Results for films with (10-10) faces: mean nearest-neighbour distance and surface energy

The following values of mean nearest-neighbour distance and surface energy were obtained from CHGNet 0.3.0 calculations in the chgnet package for 10 films with (10-10) faces.

\begin{tabular}{lrrrr}
\hline
crystal & crystal structure & film & mean nearest-neighbour distance (Å) & surface energy (J/m²) \\
\hline
AlN(10-10) & P6\_3/mmc & 5.7 Å & 1.871 & 1.367 \\
ZrTi2C3(10-10) & P-3m1 & 8.2 Å & 2.074 & 2.789 \\
ZrN(10-10) & NiAs type & 5.5 Å & 2.238 & 0.916 \\
Co2PdSi6(10-10) & P-3m1 & 13.1 Å & 2.292 & 1.078 \\
TiCoSi(10-10) & P-62m & 10.3 Å & 2.393 & 1.738 \\
MgZnSe2(10-10) & P6\_3mc & 7.2 Å & 2.440 & 0.343 \\
AlIn2P3(10-10) & P-3m1 & 13.0 Å & 2.473 & 0.121 \\
MnPdTe2(10-10) & P-3m1 & 10.7 Å & 2.777 & 0.131 \\
Ag(10-10) & P6\_3/mmc & 5.1 Å & 2.864 & 0.508 \\
Y(10-10) & hcp & 15.6 Å & 3.497 & 0.651 \\
\hline
\end{tabular}

Among these crystals, the mean nearest-neighbour distance of Y(10-10) is the largest, at 3.497 Å. That of AlN(10-10) is the smallest, at 1.871 Å. Crystals with a higher surface energy tend to have a smaller mean nearest-neighbour distance. One exception concerns Y(10-10) and AlIn2P3(10-10). The surface energy is higher for Y(10-10) (0.651 J/m²) than for AlIn2P3(10-10) (0.121 J/m²), while the mean nearest-neighbour distance of Y(10-10), at 3.497 Å, is larger than that of AlIn2P3(10-10), at 2.473 Å. Similarly, TiCoSi(10-10) and ZrN(10-10) do not conform. The surface energy of TiCoSi(10-10), 1.738 J/m², is higher than the 0.916 J/m² of ZrN(10-10). Even so, the mean nearest-neighbour distance of TiCoSi(10-10) (2.393 Å) is larger than that of ZrN(10-10) (2.238 Å).